The table lists the mean nearest-neighbour distance, band gap and density of 13 crystals of space group C2/m, calculated with LAK in VASP 6.6.1. The mean atomic mass in the table follows from the formula and is not a calculated result. Some of the crystals here exist only on paper, and calculations like these do not tell which of them can be made.

```
crystal    mean nearest-neighbour distance (Å)  band gap (eV)  mean atomic mass (u)  density (g/cm³)
WPb2O5                                   1.995          3.361                 84.78             7.80
MoPb2O5                                  1.983          3.140                 73.79             6.86
Hf2SiGeO8                                1.874          2.423                 48.81             7.61
SiGeSn2O8                                1.866          2.414                 38.84             6.19
Mg6TeSe5                                 2.716          2.046                 55.69             4.24
Zr2SiGeO8                                1.880          1.980                 34.26             5.21
Ti2SiGeO8                                1.852          1.697                 27.04             4.62
Mg6Te5Se                                 2.883          1.000                 71.90             4.59
SnPb3S4                                  2.999          0.889                108.57             6.52
WMo5                                     2.764          0.000                110.60            11.26
TiNbRe2                                  2.722          0.000                128.30            13.23
Hf2TiN3                                  2.199          0.000                 74.48            11.04
SiGeSn2                                  2.577          0.000                 84.53             4.77
```

Ti2SiGeO8 marks the lower end of the mean nearest-neighbour distance values with 1.852 Å, and SnPb3S4 the upper end with 2.999 Å. Crystals with a higher mean atomic mass mostly have a larger mean nearest-neighbour distance as well. WPb2O5 departs from this tendency: its mean atomic mass is higher than that of Mg6Te5Se (84.78 u against 71.90 u), yet its mean nearest-neighbour distance is smaller (1.995 Å against 2.883 Å). Likewise, MoPb2O5 reaches a higher mean atomic mass than Mg6TeSe5, 73.79 u compared with 55.69 u, while its mean nearest-neighbour distance is smaller, with 1.983 Å for MoPb2O5 and 2.716 Å for Mg6TeSe5. Replacing one element by the next heavier one in its group gives no steady trend in the mean nearest-neighbour distance: Ti2SiGeO8 1.852 Å, Zr2SiGeO8 1.880 Å, Hf2SiGeO8 1.874 Å.